The table lists the density of states near the Fermi level, energy above the bulk and mean nearest-neighbour distance of 6 single layers, calculated at the r2SCAN+rVV10 level with the unnamed plane-wave code.

```
crystal,DOS within 0.2 eV of the Fermi level (states/eV per atom),energy above the bulk (J/m²),mean nearest-neighbour distance (Å)
ReWTeS3,0.42,0.371,2.43
Ti2Te2C,0.83,0.368,2.38
TaMoSe4,0.52,0.402,2.56
ScNb2InSe4S4,0.13,0.315,2.50
TiNbSe,0.57,0.512,2.66
Zr2TiTe6,0.31,0.345,2.84
```

The highest density of states near the Fermi level in the table, 0.83 states/eV per atom, belongs to Ti2Te2C, and the lowest, 0.13 states/eV per atom, to ScNb2InSe4S4. Crystals with a higher energy above the bulk tend to have a higher density of states near the Fermi level. A counterexample is given by TaMoSe4 and Ti2Te2C. With an energy above the bulk of 0.402 J/m², TaMoSe4 exceeds Ti2Te2C (0.368 J/m²) in this respect, but its density of states near the Fermi level, 0.52 states/eV per atom, is lower than the 0.83 states/eV per atom found for Ti2Te2C.